Maximum shift of a host atom, defect formation energy, maximum gap near the Fermi level and outward shift of the neighbours of point defects in crystals that contain silicon

This table reports the maximum shift of a host atom, defect formation energy, maximum gap near the Fermi level and outward shift of the neighbours of 11 point defects in crystals that contain silicon, calculated with PBE using VASP 6.6.1.

| crystal | crystal structure | defect | max. shift of a host atom (Å) | defect formation energy (eV) | max. gap near the Fermi level (eV) | mean outward shift of neighbours (Å) |
|---|---|---|---|---|---|---|
| Si3GeSn2N8 | Imm2 | Si-on-Sn antisite, cell of 28 atoms | 0.2 | −3.41 | 1.49 | −0.17 |
| Si7Sn | P-4m2 | Sn-on-Si antisite (site 1 of 4), cell of 32 atoms | 0.2 | −0.14 | 0.22 | 0.17 |
| Si4SnC5 | I-4m2 | Si-on-C antisite (site 1 of 3), cell of 50 atoms | 0.3 | 3.16 | 0.97 | 0.26 |
| Mg4Si3SnN8 | C2 | Sn-on-Mg antisite (site 1 of 3), cell of 32 atoms | 0.3 | 4.18 | 1.60 | 0.21 |
| Zr2SiGeO8 | Cmm2 | O vacancy (site 3 of 4), cell of 23 atoms | 0.7 | 4.33 | 2.52 | −0.09 |
| Mg4SiSnO8 | P2/m | Si-on-Mg antisite (6-fold site), cell of 28 atoms | 0.5 | 4.99 | 2.19 | 0.06 |
| MgSiN2 | Pna2_1 | N vacancy (site 1 of 2), cell of 31 atoms | 0.2 | 5.26 | 1.75 | 0.03 |
| SiO2 | C2/c | O vacancy (site 3 of 5), cell of 23 atoms | 0.2 | 6.05 | 4.34 | −0.19 |
| SiC | P6_3mc | Si vacancy (site 3 of 3), cell of 47 atoms | 0.3 | 6.82 | 0.64 | 0.26 |
| Si2GeN4 | P2_1/m | Ge vacancy, cell of 27 atoms | 0.1 | 8.76 | 2.68 | 0.09 |
| Si2GeO6 | C2 | Ge vacancy, cell of 35 atoms | 0.3 | 12.39 | 3.48 | −0.02 |

There is a general tendency for the outward shift of the neighbours to be smaller where the maximum gap near the Fermi level is larger. This does not hold for the Ge vacancy in Si2GeN4 compared with the Si-on-Sn antisite in Si3GeSn2N8. With a larger maximum gap near the Fermi level, 2.68 eV versus 1.49 eV, the Ge vacancy in Si2GeN4 nonetheless has a larger outward shift of the neighbours, 0.09 Å versus −0.17 Å. The smallest maximum gap near the Fermi level is found for the Sn-on-Si antisite in Si7Sn (0.22 eV), the largest maximum gap near the Fermi level for the O vacancy in SiO2 (4.34 eV). Splitting the table into the 4 crystals that contain oxygen and the rest gives mean values of maximum gap near the Fermi level of 3.13 eV and 1.34 eV, respectively. For each defect, the energy refers to a neutral defect and to atoms exchanged with the pure elements.